# Band gaps in crystals of space group Pmm2 that contain oxygen

For 6 crystals of space group Pmm2 that contain oxygen, the table gives the band gaps as calculated with SCAN in VASP. Before these calculations, we relax the crystal structures with PBE. The column of mean atomic mass needs no calculation. We read it off the formula. Calculations of this kind do not tell us whether all of these crystals can be made. Some of them exist only on paper.

| crystal | mean atomic mass (u) | band gap (eV) |
|---|---|---|
| ZrHf3O8 | 62.89 | 4.915 |
| Ba2Ti2SO5 | 48.24 | 1.594 |
| Sr2ScTaO6 | 49.71 | 1.759 |
| HfSnPb2O6 | 80.76 | 2.705 |
| ZrSnPb2O6 | 72.03 | 2.653 |
| TiSnPb2O6 | 67.70 | 2.330 |

Where the band gap is larger, the mean atomic mass tends to be higher too. The tendency fails for ZrHf3O8 against ZrSnPb2O6: the band gap of ZrHf3O8 is larger (4.915 eV versus 2.653 eV), and still its mean atomic mass is lower (62.89 u versus 72.03 u). Going down the group in TiSnPb2O6 2.330 eV, ZrSnPb2O6 2.653 eV, HfSnPb2O6 2.705 eV, the band gap increases every time. ZrHf3O8 has the largest band gap in the table, 4.915 eV, and Ba2Ti2SO5 has the smallest band gap, 1.594 eV.